What follows are the calculated band gap and electron affinity of 9 films with (11-20) faces. The method was HSEsol, and the program was VASP. These calculations start from structures relaxed with PBEsol.

| crystal | crystal structure | film | band gap (eV) | electron affinity (eV) |
|---|---|---|---|---|
| AlIn2AsP2(11-20) | P3m1 | 4.1 Å | 2.495 | 3.468 |
| Al5As2P3(11-20) | R3m | 7.9 Å | 1.875 | 4.203 |
| KNaI2(11-20) | R-3m | 7.1 Å | 4.175 | 1.831 |
| Ga3SbAs2(11-20) | P3m1 | 6.2 Å | 0.660 | 4.658 |
| ScCuS2(11-20) | P3m1 | 5.6 Å | 1.938 | 3.694 |
| ScInS2(11-20) | – | 7 Å, S at the surface | 1.388 | 3.894 |
| MgZn3O4(11-20) | R3m | 6.5 Å | 3.275 | 3.710 |
| SiC(11-20) | wurtzite | 10.8 Å, H-capped | 3.645 | 2.052 |
| VInC2(11-20) | R3m | 10.2 Å | 0.981 | 3.572 |

As a rule, the electron affinity is smaller where the band gap is larger. Compare Al5As2P3(11-20) with VInC2(11-20). The band gap is 1.875 eV for Al5As2P3(11-20) and 0.981 eV for VInC2(11-20). The electron affinity is 4.203 eV for Al5As2P3(11-20) and 3.572 eV for VInC2(11-20). So Al5As2P3(11-20) has the larger band gap but the larger electron affinity.